The table lists the band gap, mean nearest-neighbour distance and formation energy of 10 crystals that contain indium. All values come from calculations with r2SCAN in VASP.

```
crystal       structure  band gap (eV)  mean nearest-neighbour distance (Å)  formation energy (eV/atom)
Rb2KInF6          Fm-3m            6.3                                2.349                       −2.99
InF3              Fm-3m            1.3                                2.333                       −2.30
Al5InN6            P31m            3.6                                1.904                       −1.41
MgAl2In2CdS8       Imm2            2.3                                2.469                       −1.08
Al5InP2N4          P3m1            0.0                                1.993                       −0.91
In2Se2S              Cm            0.6                                2.539                       −0.69
Nb2InC         P6_3/mmc            0.0                                2.401                       −0.56
In4Se3             R-3m            0.0                                2.891                       −0.49
GaIn5N6              R3            0.3                                2.071                       −0.20
GaIn2N3           P-3m1            0.9                                2.240                        0.02
```

A higher formation energy generally goes along with a smaller band gap in this table, although the trend is not strict. Against the trend, the band gap of GaIn2N3 is larger than that of Al5InP2N4, 0.9 eV against 0.0 eV, although its formation energy is higher, 0.02 eV/atom against −0.91 eV/atom. Likewise, GaIn5N6 has a higher formation energy than Nb2InC (−0.20 eV/atom against −0.56 eV/atom) and still a larger band gap (0.3 eV against 0.0 eV). At 0.02 eV/atom, the formation energy of GaIn2N3 is the highest in the table. The lowest formation energy belongs to Rb2KInF6, with −2.99 eV/atom.